This table gives the band gaps of 9 crystals of space group P3m1 as calculated with PBE0@PBE in GPAW. Lattice and atomic positions were taken from an earlier relaxation carried out with r2SCAN. No calculation enters the mean atomic mass, which follows from the composition given by each formula.

| crystal | band gap (eV) | mean atomic mass (u) |
|---|---|---|
| ZnCd2HgTe4 | 1.7 | 125.1 |
| ZnCd2HgSe4 | 1.6 | 100.8 |
| ZnCd2HgS4 | 2.3 | 77.4 |
| Zn5Hg3SeS7 | 1.9 | 77.0 |
| ZnSe | 3.0 | 72.2 |
| MgZnSe2 | 3.4 | 61.9 |
| Zn5HgS6 | 2.7 | 60.0 |
| Al2GaAs3 | 2.6 | 58.1 |
| KNa5Sb2 | 1.5 | 49.7 |

In these data the band gap does not follow the mean atomic mass in any evident way. The largest band gap in this set belongs to MgZnSe2 (3.4 eV) and the smallest to KNa5Sb2 (1.5 eV). For ZnCd2HgS4 2.3 eV, ZnCd2HgSe4 1.6 eV, ZnCd2HgTe4 1.7 eV, with a single element moving down its group, the band gap follows no monotonic course.